# Maximum shift of a host atom, defect formation energy and maximum atomic spin moment for a set of point defects in crystals that contain manganese

The maximum shift of a host atom, defect formation energy and maximum atomic spin moment shown below were computed for 10 point defects in crystals that contain manganese using PBEsol in the unnamed code.

| crystal | crystal structure | defect | max. shift of a host atom (Å) | defect formation energy (eV) | max. spin moment of an atom (μB) |
|---|---|---|---|---|---|
| CeMn2Ge2 | I4/mmm | Ce vacancy, cell of 24 atoms | 0.1 | 4.0 | 2.1 |
| MnCoSb6 | C2/m | Mn vacancy, cell of 31 atoms | 0.1 | 1.1 | 2.2 |
| MgMnTeO6 | P312 | Mn interstitial, cell of 28 atoms | 2.1 | -1.0 | 2.3 |
| CsMn2P2 | I4/mmm | P vacancy, cell of 24 atoms | 0.1 | 3.6 | 2.3 |
| LiMnAs | P4/nmm | Mn vacancy, cell of 23 atoms | 0.1 | 1.1 | 3.3 |
| MnGaPt | P6_3/mmc | Ga vacancy, cell of 35 atoms | 0.9 | 1.9 | 3.4 |
| TiMnRh2 | Heusler | Mn-on-Rh antisite, cell of 32 atoms | 0.1 | 1.2 | 3.6 |
| Sc2MnPt9 | P4/mmm | N interstitial, cell of 25 atoms | 0.1 | 2.2 | 3.8 |
| MnPd5Si | P4/mmm | Mn-on-Si antisite, cell of 28 atoms | 0.1 | 3.4 | 3.8 |
| MnCuSb | I-4m2 | Sb vacancy, cell of 23 atoms | 0.1 | 2.9 | 3.9 |

The maximum atomic spin moment ranges from 2.1 μB for the Ce vacancy in CeMn2Ge2 to 3.9 μB for the Sb vacancy in MnCuSb. There is no evident connection here between the maximum shift of a host atom and the maximum atomic spin moment.

Each defect is treated as neutral, and its energy is defined relative to the pure elements, with which atoms are exchanged.